We report here the band gap, electron affinity, surface energy and ionisation energy of 8 films that contain iodine, each calculated with PBE in Quantum ESPRESSO 7.5.

| crystal | crystal structure | film | band gap (eV) | electron affinity (eV) | surface energy (J/m²) | ionisation energy (eV) |
|---|---|---|---|---|---|---|
| Cu3I2Br(100) | Imm2 | 6.3 Å | 1.10 | 3.93 | −0.005 | 5.029 |
| TlI(110) | rock salt | 7.6 Å | 1.86 | 3.34 | 0.149 | 5.204 |
| CsI(110) | CsCl type | 9.9 Å | 3.27 | 1.64 | 0.107 | 4.910 |
| GaInBiI(10-10) | P6_3mc | 13.2 Å | 0.29 | 4.52 | 0.123 | 4.801 |
| BiSeI(010) | Pnma | 6.3 Å | 1.45 | 4.06 | 0.294 | 5.515 |
| LaI3(10-11) | P6_3/m | 8.0 Å | 2.35 | 3.26 | 0.213 | 5.607 |
| Cu2HgI4(101) | I-42m | 11.1 Å | 0.92 | 4.36 | 0.061 | 5.282 |
| SrI2(100) | Pnma | 12.6 Å | 3.88 | 2.44 | 0.066 | 6.311 |

At 3.88 eV, the band gap of SrI2(100) is the largest in the table. That of GaInBiI(10-10), 0.29 eV, is the smallest. There is a clear tendency for the electron affinity to be smaller in crystals whose band gap is larger. One departure from this trend involves BiSeI(010) and Cu3I2Br(100): although the band gap of BiSeI(010) is larger (1.45 eV versus 1.10 eV), its electron affinity, 4.06 eV, is larger than that of Cu3I2Br(100), 3.93 eV.